Data set on crystals of space group P-4m2, with minimum optical phonon frequency, lattice thermal conductivity at 300 K and density

This entry records minimum optical phonon frequency, lattice thermal conductivity at 300 K and density of 14 crystals of space group P-4m2. The values were calculated with PBEsol, using VASP.

```
crystal     min. optical phonon at Γ (cm⁻¹)  lattice thermal conductivity at 300 K (W/(m K))  density (g/cm³)
AlGa2InAs4                             50.8                                             16.4            5.012
Zn2SeS                                 69.8                                             18.4            4.830
B2SbP                                 200.4                                            185.8            4.996
Al3InAs2P2                             55.4                                             16.3            3.709
Al5GaAs6                               59.1                                             39.9            3.955
GeSiC2                                282.2                                            222.9            4.668
Cd2TeSe                                37.5                                              4.6            5.749
Al5GaSb6                               43.3                                             30.9            4.429
Cd2SeS                                 48.2                                              9.1            5.267
GeSnC2                                167.2                                            119.6            6.468
ScAl2Ga3N6                             93.2                                             60.0            4.713
ZnBeS2                                142.4                                             29.9            3.464
Al3GaAs2P2                             80.7                                             38.3            3.486
ZnSnAs2                                54.9                                             18.5            5.534
```

A tendency showed between minimum optical phonon frequency and lattice thermal conductivity at 300 K: the two mostly rose together. Al3InAs2P2 and Al5GaSb6 did not fit the tendency. Al3InAs2P2 had the higher minimum optical phonon frequency, 55.4 cm⁻¹ against 43.3 cm⁻¹, and still the lower lattice thermal conductivity at 300 K, 16.3 W/(m K) against 30.9 W/(m K). A further case was recorded for ZnBeS2 and Al5GaAs6. Of the two, ZnBeS2 had the higher minimum optical phonon frequency, at 142.4 cm⁻¹ against 59.1 cm⁻¹. Its lattice thermal conductivity at 300 K, however, was lower: 29.9 W/(m K) for ZnBeS2 against 39.9 W/(m K) for Al5GaAs6. The 3 crystals that contain selenium had a mean lattice thermal conductivity at 300 K of 10.7 W/(m K), the others one of 70.8 W/(m K). The lattice thermal conductivity at 300 K ranged from 4.6 W/(m K) for Cd2TeSe to 222.9 W/(m K) for GeSiC2.